# Values of gap between filled and empty levels and defect formation energy for point defects in crystals that contain platinum

The following 6 point defects in crystals that contain platinum are shown with gap between filled and empty levels and defect formation energy. The calculations used rev-vdW-DF2 and were run in Quantum ESPRESSO.

```
crystal     crystal structure                                                       defect  gap between filled and empty levels (eV)  defect formation energy (eV)
PtSnS4                   P3m1                          Sn-on-Pt antisite, cell of 24 atoms                                     0.671                          −0.3
PtSnSe2S2                  Pm  Pt-on-Se antisite (next to 2 Pt and 1 Sn), cell of 24 atoms                                     0.578                           1.2
HfPtSe2S2                  Pm   Pt-on-S antisite (next to 1 Hf and 2 Pt), cell of 24 atoms                                     0.523                           1.6
PdPtSe2S2                 P-1    Se-on-S antisite (next to 2 Pd and 1 S), cell of 24 atoms                                     0.328                           0.2
PtSn2Se2S4              P-3m1                                 Pt vacancy, cell of 35 atoms                                     0.095                           3.7
PtSn2Se5S                P3m1             S-on-Sn antisite (site 2 of 2), cell of 36 atoms                                     0.000                           1.9
```

The gap between filled and empty levels is largest for the Sn-on-Pt antisite in PtSnS4 (0.671 eV) and smallest for the S-on-Sn antisite in PtSn2Se5S (0.000 eV). Most pairs of crystals follow one pattern. The one with the larger gap between filled and empty levels has the lower defect formation energy. The Pt-on-Se antisite in PtSnSe2S2 and the Se-on-S antisite in PdPtSe2S2 go against this. The gap between filled and empty levels of the Pt-on-Se antisite in PtSnSe2S2 is larger, 0.578 eV against 0.328 eV. Yet its defect formation energy is higher, 1.2 eV against 0.2 eV.

Each defect is neutral. Its energy assumes atoms are exchanged with the pure elements.